## Calculated ionisation energy and band gap of films that contain zinc

This table covers 11 films that contain zinc. Their ionisation energy and band gap were calculated with HISS using the unnamed code. Structural relaxation preceded these calculations and was done with HSE06.

| crystal | crystal structure | film | ionisation energy (eV) | band gap (eV) |
|---|---|---|---|---|
| Y2ZnNiO6(11-20) | R-3 | 8.1 Å | 7.92 | 2.5 |
| MgZn2P2(11-20) | P-3m1 | 7.8 Å | 5.16 | 1.9 |
| ZnSiO3(11-20) | R-3 | 9.5 Å | 8.94 | 5.8 |
| Ba2ZnAsN(010) | P2_1/m | 8.3 Å | 3.32 | 1.5 |
| Zn3Hg2Se5(100) | Imm2 | 4.1 Å | 6.46 | 3.0 |
| ZrZnN2(11-20) | P3m1 | 9.8 Å | 5.16 | 3.7 |
| ZnSe(11-20) | R3m | 4.0 Å | 6.85 | 3.9 |
| TaZn2N3(100) | Cmc2_1 | 9.7 Å | 6.66 | 4.0 |
| ZnInAsSe(11-20) | R3m | 16.7 Å | 5.80 | 1.8 |
| ZnMoO4(110) | P2/c | 7.2 Å | 9.72 | 4.7 |
| Ba3ZnN2O(110) | P4/mmm | 5.7 Å | 2.80 | 1.6 |

In most cases, a crystal whose band gap is larger also has a higher ionisation energy. ZrZnN2(11-20) runs against this tendency: its band gap of 3.7 eV is larger than that of Y2ZnNiO6(11-20) (2.5 eV), yet its ionisation energy, 5.16 eV, is lower than the 7.92 eV of Y2ZnNiO6(11-20).